**Crystals of three elements: formation energy, mean nearest-neighbour distance and density**

In this section we compare 16 crystals of three elements. With MACE-MPA-0 in MACE 0.3.16, we calculate their formation energy, mean nearest-neighbour distance and density, which the table lists. We obtain the mean atomic mass from the formula, not from the calculations.

```
crystal	formation energy (eV/atom)	mean nearest-neighbour distance (Å)	mean atomic mass (u)	density (g/cm³)
MgSiN2 (Pna2_1)	-1.2378	1.8370	20.10	3.07
SnSeO5 (Pnma)	-1.0172	1.7463	39.67	3.77
Zn4SeS3 (P3m1)	-0.7835	2.3717	54.58	4.30
MgZnO2 (C2/m)	-2.1347	2.1304	30.42	5.10
ScNbP2 (Pmc2_1)	-0.9142	2.5577	49.95	5.26
InSbSe4 (Cmmm)	-0.0733	2.7229	92.08	5.33
LaY3O6 (R3)	-3.6365	2.2676	50.16	5.35
In2CdSe4 (spinel)	-0.5538	2.7209	93.99	5.66
GaAlN2 (P4/mmm)	-0.6046	2.0824	31.18	5.70
Ni2AsP (Amm2)	-0.3393	2.3538	55.82	6.83
WMo3Si8 (Immm)	-0.4718	2.6100	58.03	7.11
FeNiB2 (Cm)	-0.2909	1.9501	34.04	7.13
HfNb3Si4 (Pmmn)	-0.3729	2.6042	71.19	7.27
InAuSn2 (P-6m2)	-0.0582	2.9519	137.30	8.45
Mn5Fe3Co4 (Pmmm)	0.0338	2.4751	56.50	8.55
CoNiPd (P-3m1)	0.1028	2.5667	74.68	9.77
```

As a rule, the table shows a higher density for crystals whose formation energy is higher. Zn4SeS3 does not follow this trend. Its formation energy is higher than that of LaY3O6 (−0.7835 eV/atom against −3.6365 eV/atom), but its density is lower (4.30 g/cm³ against 5.35 g/cm³). CoNiPd has the highest density in the table (9.77 g/cm³), and MgSiN2 has the lowest density (3.07 g/cm³). Taking the 3 crystals that contain nickel as one group, we obtain a mean density of 7.91 g/cm³. The other crystals give 5.76 g/cm³.